The table below lists band gap, volume per atom and formation energy for 10 crystals that contain zinc, all calculated with PBEsol in GPAW.

```
crystal     structure  band gap (eV)  volume per atom (Å³)  formation energy (eV/atom)
Zn5SeS4          Imm2           1.77                19.781                       -0.79
ZnIn2S4          Ama2           1.25                23.362                       -0.64
Zn4TeSe3         Pmm2           0.94                23.642                       -0.59
ZnCd3Se2S2       Cmm2           0.82                24.759                       -0.62
Zn2CdO3            R3           0.15                13.079                       -1.28
ZnCu2            Cmcm           0.00                12.051                       -0.09
ZnPb2Te2S       P-3m1           0.00                26.851                       -0.34
ZrZnSi          P-62m           0.00                16.123                       -0.59
Zn2HgTe2S        P3m1           0.00                26.999                       -0.32
CaZnGaPt          R3m           0.00                20.385                       -0.62
```

Crystals with a higher formation energy tend to have a smaller band gap. ZnIn2S4 runs against this tendency: its formation energy of -0.64 eV/atom is higher than that of Zn2CdO3 (-1.28 eV/atom), yet its band gap, 1.25 eV, is larger than the 0.15 eV of Zn2CdO3. In the comparison of Zn4TeSe3 with CaZnGaPt, too, the tendency does not hold. With -0.59 eV/atom, Zn4TeSe3 has the higher formation energy of the two (CaZnGaPt: -0.62 eV/atom), yet its band gap of 0.94 eV is larger than the 0.00 eV found for CaZnGaPt. The 3 crystals that contain selenium have a mean band gap of 1.18 eV. The others average 0.20 eV.